Crystals that contain hydrogen: formation energy and elastic constant C44

Using PET-OMat-S in UPET 0.3.1, we calculated the formation energy and elastic constant C44 of 15 crystals that contain hydrogen, and the results are listed below.

```
crystal               formation energy (eV/atom)  C44 (GPa)
LiIn2H6 (P321)                              0.17         22
ThV2H2 (P6/mmm)                             0.04         78
K2LiFeH6 (P4/mmm)                          -0.03         30
AlH3 (Fd-3m)                               -0.04         36
BaGaCuH6 (F-43m)                           -0.08         39
BaSiBH (P3m1)                              -0.11         69
ThFe2H2 (P6/mmm)                           -0.13         60
Mg3PH3 (Pm-3m)                             -0.14         34
CaGa2H2 (P-3m1)                            -0.35         32
Sr4AlGa3Si4H4 (P3m1)                       -0.42         43
Sr4Al3GaSi4H4 (P3m1)                       -0.43         43
SrCaLi2H6 (P4/mmm)                         -0.51         47
LaNdH6 (R-3m)                              -0.58         29
ScH2 (fluorite)                            -0.69         67
Mg3H2Cl4 (I4/mmm)                          -1.29          8
```

There is no obvious link between elastic constant C44 and formation energy among these crystals. The table spans formation energy values from -1.29 eV/atom for Mg3H2Cl4 up to 0.17 eV/atom for LiIn2H6.